**Crystals that contain lead: density, volume per atom and formation energy**

The table below gives the density, volume per atom and formation energy of 8 crystals that contain lead, calculated with PET-MAD-S 1.6 in UPET. The mean atomic mass requires no calculation, being determined by the formula. The calculations do not indicate whether all the crystals can be prepared, and some have so far existed only on paper.

```
crystal             mean atomic mass (u)  density (g/cm³)  volume per atom (Å³)  formation energy (eV/atom)
K2SnPbCl6 (P4/mmm)                  61.7             2.94                  34.8                       −1.59
Mg2PbSeS2 (P3m1)                    66.5             3.99                  27.7                       −1.17
Pb3SeS2 (Immm)                     127.4             7.64                  27.7                       −0.70
Pb2TeS (P4/mmm)                    143.5             7.66                  31.1                       −0.53
Hg3Pb2Se5 (I-4m2)                  141.1             7.02                  33.4                       −0.32
LiAg5Pb2 (Pm)                      120.1            10.09                  19.8                       −0.02
Ta5Ge3PbC3 (P3m1)                  113.8            10.49                  18.0                        0.16
ZnPb2H6 (I4/mmm)                    54.0             7.87                  11.4                        0.37
```

Where the density is higher, the volume per atom is generally smaller. The tendency does not hold for Pb2TeS and Mg2PbSeS2. Here the crystal with the higher density, Pb2TeS (7.66 g/cm³ against 3.99 g/cm³), has the larger volume per atom (31.1 Å³ against 27.7 Å³).

With a mean atomic mass of 143.5 u against 66.5 u for Mg2PbSeS2, Pb2TeS ends up the denser of the pair despite its larger volume per atom. Because density is mean atomic mass divided by volume per atom, the heavier atoms account for this entirely. At 34.8 Å³, the volume per atom of K2SnPbCl6 is the largest in the table. The volume per atom of ZnPb2H6, at 11.4 Å³, is the smallest.